Calculations with MACE-MPA-0 in MACE gave longitudinal speed of sound, transverse speed of sound, mean nearest-neighbour distance and Poisson's ratio for 17 crystals of space group Pm that contain silicon, as tabulated below.

| crystal | longitudinal speed of sound (km/s) | transverse speed of sound (km/s) | mean nearest-neighbour distance (Å) | Poisson's ratio |
|---|---|---|---|---|
| NiPd3Pt2SiGe2 | 4.275 | 1.816 | 2.43 | 0.39 |
| CoIr5Si2Ge | 4.806 | 2.146 | 2.37 | 0.38 |
| Zr2TiNiSi4 | 5.762 | 2.656 | 2.49 | 0.37 |
| PdPt3Si2Ge2 | 4.373 | 2.109 | 2.48 | 0.35 |
| Ti3PtSi4 | 5.464 | 2.650 | 2.46 | 0.35 |
| Ni5PtSi4Ge2 | 5.425 | 2.659 | 2.37 | 0.34 |
| Hf2TiNiSi4 | 5.259 | 2.629 | 2.47 | 0.33 |
| CoPt3Si3Ge | 4.864 | 2.443 | 2.40 | 0.33 |
| PtIrSiGe | 4.700 | 2.366 | 2.45 | 0.33 |
| PdIr3SiGe3 | 4.550 | 2.348 | 2.46 | 0.32 |
| PtIr2RuSi4 | 5.278 | 2.796 | 2.42 | 0.30 |
| ZrHfSiGeO8 | 5.656 | 3.001 | 1.80 | 0.30 |
| Ta4CoNi3Si4 | 6.005 | 3.224 | 2.40 | 0.30 |
| Si4GePbN8 | 6.825 | 3.692 | 1.78 | 0.29 |
| PtRu3Si3Ge | 5.811 | 3.169 | 2.45 | 0.29 |
| Zr3TaSi4 | 6.598 | 3.901 | 2.56 | 0.23 |
| Zr3HfSi4 | 6.534 | 3.919 | 2.58 | 0.22 |

The highest longitudinal speed of sound in the table belongs to Si4GePbN8 at 6.825 km/s, the lowest to NiPd3Pt2SiGe2 at 4.275 km/s. Longitudinal speed of sound generally follows transverse speed of sound: crystals whose transverse speed of sound is higher mostly have a higher longitudinal speed of sound. Compare PtIr2RuSi4 and Zr2TiNiSi4: PtIr2RuSi4 has the higher transverse speed of sound (2.796 km/s, 2.656 km/s), yet its longitudinal speed of sound of 5.278 km/s is lower than that of Zr2TiNiSi4, 5.762 km/s. Zr3HfSi4 and Si4GePbN8 also break the tendency. Zr3HfSi4 has the higher transverse speed of sound of the two, 3.919 km/s against 3.692 km/s, but its longitudinal speed of sound of 6.534 km/s is lower than the 6.825 km/s of Si4GePbN8.